The following table holds 12 crystals of space group P-3m1. For each of them the minimum optical phonon frequency, elastic constant C11 and elastic constant C13 were calculated with MACE-MPA-0, and the program used was MACE 0.3.16.

```
crystal    min. optical phonon at Γ (cm⁻¹)  C11 (GPa)  C13 (GPa)
NaAu3Se2                            -42.78       19.3      12.89
FePtSe2                             -43.37       76.5      26.71
Ti4In2SiO                            56.51      123.6     111.39
NiPtS2                               11.22      104.5      95.72
GaInBi2O6                          -241.77       60.1      73.12
Ba2TiNbS6                           -44.38       85.7      28.84
CuIr                                 43.30      426.6     140.80
Hf2CN4                              106.07      222.6     104.51
TiAg2HgO4                            15.19      117.2      83.98
Y2PTe2Se                             57.86       90.5      55.90
Ti2CN4                              106.01      115.3     136.38
Zr2CN4                              117.06      196.4      83.12
```

- In most of the table, the elastic constant C11 grows with the elastic constant C13, so that a higher elastic constant C13 tends to come with a higher elastic constant C11.
- Ti2CN4 and Zr2CN4 go against this. Although Ti2CN4 has the higher elastic constant C13 of the two (136.38 GPa and 83.12 GPa), its elastic constant C11 of 115.3 GPa is lower than the 196.4 GPa of Zr2CN4.
- Along Ti2CN4 115.3 GPa, Zr2CN4 196.4 GPa, Hf2CN4 222.6 GPa, where a single element moves down its group, the elastic constant C11 increases steadily.
- The elastic constant C11 is highest for CuIr, at 426.6 GPa, and lowest for NaAu3Se2, at 19.3 GPa.
- Of the crystals in the table, 3 contain selenium. Their mean elastic constant C11 is 62.1 GPa, while that of the others is 161.3 GPa.

Newcomers sometimes take the negative values in a phonon table at face value. They are imaginary frequencies, and they tell us that the structure cannot be stable in this form.